**Computed electron affinity, mean nearest-neighbour distance, band gap and in-plane Young's modulus for a set of sheets that contain cadmium**

The 11 sheets that contain cadmium considered here were each calculated with PBEsol, using VASP 6.6.1, and their electron affinity, mean nearest-neighbour distance, band gap and in-plane Young's modulus are collected in the table.

| crystal | electron affinity (eV) | mean nearest-neighbour distance (Å) | band gap (eV) | in-plane Young's modulus (N/m) |
|---|---|---|---|---|
| ZnCdI4 | 3.960 | 2.857 | 2.2 | 27.8 |
| CdF2 | 4.940 | 2.253 | 3.8 | 38.7 |
| ZnCdCl4 | 3.643 | 2.487 | 4.1 | 32.2 |
| ZnCdBr4 | 3.657 | 2.642 | 3.4 | 30.4 |
| CdBr2 | 3.889 | 2.774 | 3.3 | 25.2 |
| CdPO3 | 6.131 | 1.718 | 1.5 | 68.9 |
| CdAsO3 | 6.251 | 1.860 | 1.1 | 60.4 |
| CdHgBr4 | 4.699 | 2.780 | 2.2 | 18.1 |
| Sc2CdSe4 | 4.181 | 2.547 | 1.3 | 46.8 |
| CdS | 4.467 | 2.654 | 0.8 | 69.0 |
| CdBi2Se4 | 5.035 | 2.826 | 0.7 | 81.9 |

ZnCdCl4 shows the largest band gap in the set, 4.1 eV, while the smallest band gap, 0.7 eV, is found for CdBi2Se4. An inverse relation between in-plane Young's modulus and band gap is apparent. Crystals whose in-plane Young's modulus is higher generally have a smaller band gap, though not in every case.

One departure from the trend concerns ZnCdCl4 and CdHgBr4. With 32.2 N/m against 18.1 N/m, ZnCdCl4 has the higher in-plane Young's modulus, but its band gap (4.1 eV) is larger than that of CdHgBr4 (2.2 eV). CdF2 and ZnCdI4 likewise do not follow the tendency. CdF2 shows the higher in-plane Young's modulus, 38.7 N/m compared with 27.8 N/m for ZnCdI4, but its band gap, 3.8 eV, is larger than the 2.2 eV of ZnCdI4. Of the crystals in the table, 3 contain zinc. Their band gap averages 3.2 eV, against 1.8 eV for the others.